Using SIESTA 5.4.2 with vdW-DF-cx, the volume per atom, Fermi velocity and density of states at the Fermi level were calculated for 9 crystals of three elements, and the results are gathered in the table.

| crystal | structure | volume per atom (Å³) | mean Fermi velocity (×10⁵ m/s) | DOS at the Fermi level (states/eV per atom) |
|---|---|---|---|---|
| MoSiC2 | P-4m2 | 11.88 | 4.04 | 0.67 |
| WSiC2 | P-4m2 | 11.97 | 4.14 | 0.68 |
| Zr2CN | P4/mmm | 12.39 | 8.05 | 0.25 |
| NiPdSi | half-Heusler | 14.33 | 6.93 | 0.58 |
| NiPtSi | half-Heusler | 14.46 | 6.81 | 0.59 |
| AgAuPd2 | C2/m | 15.80 | 5.52 | 0.53 |
| Pd2BiAs | P-6m2 | 20.28 | 8.13 | 0.45 |
| Pd2SnBi | P-6m2 | 21.56 | 7.76 | 0.43 |
| Ga2TeS | R-3m | 21.80 | 9.09 | 0.44 |

In this set the Fermi velocity and the density of states at the Fermi level pull in opposite directions: where the Fermi velocity is higher, the density of states at the Fermi level is mostly lower. Pd2BiAs does not fit this tendency: its Fermi velocity is higher than that of Pd2SnBi (8.13 ×10⁵ m/s against 7.76 ×10⁵ m/s), yet its density of states at the Fermi level is higher (0.45 states/eV per atom against 0.43 states/eV per atom). A similar case is Ga2TeS compared with Zr2CN. Although the Fermi velocity of Ga2TeS is higher (9.09 ×10⁵ m/s versus 8.05 ×10⁵ m/s), its density of states at the Fermi level is higher, at 0.44 states/eV per atom compared with 0.25 states/eV per atom. With a Fermi velocity of 8.05 ×10⁵ m/s for Zr2CN and 8.13 ×10⁵ m/s for Pd2BiAs, the two are almost alike in this respect, but their density of states at the Fermi level is quite different: 0.25 states/eV per atom against 0.45 states/eV per atom. The mean Fermi velocity is 5.48 ×10⁵ m/s among the 4 crystals that contain silicon and 7.71 ×10⁵ m/s among the rest. Among these crystals, Ga2TeS has the highest Fermi velocity at 9.09 ×10⁵ m/s, while MoSiC2 has the lowest at 4.04 ×10⁵ m/s.